Films that contain arsenic and their band gap and electron affinity

We look at the band gap and electron affinity of 9 films that contain arsenic. The numbers are calculated, not measured. The method is LDA, and the program is CP2K. These calculations use structures that were relaxed with r2SCAN.

| crystal | crystal structure | film | band gap (eV) | electron affinity (eV) |
|---|---|---|---|---|
| Ga5As3P2(100) | Imm2 | 5.9 Å | 0.3 | 5.0 |
| Ga3In2SbAs4(11-20) | R3m | 6.3 Å | 0.3 | 4.7 |
| MgSnAs2(110) | I-42d | 6.5 Å | 0.5 | 4.7 |
| Ga4CdAs4S(11-20) | R3m | 6.0 Å | 0.6 | 4.7 |
| In3SbAs2(100) | I-4m2 | 8.8 Å | 0.6 | 4.2 |
| GaAlAs2(100) | Pmn2_1 | 10.1 Å | 0.8 | 4.4 |
| Ga5As2P3(100) | C2 | 17.5 Å | 1.0 | 3.8 |
| In3As2P(100) | Imm2 | 4.3 Å | 1.6 | 3.7 |
| AlGa2As3(11-20) | P3m1 | 4.0 Å | 1.7 | 3.7 |

The electron affinity and the band gap tend to move in opposite directions. A larger electron affinity mostly comes with a smaller band gap. GaAlAs2(100) and In3SbAs2(100) do not fit the tendency. GaAlAs2(100) has a larger electron affinity (4.4 eV, against 4.2 eV for In3SbAs2(100)). Its band gap is larger all the same (0.8 eV, against 0.6 eV).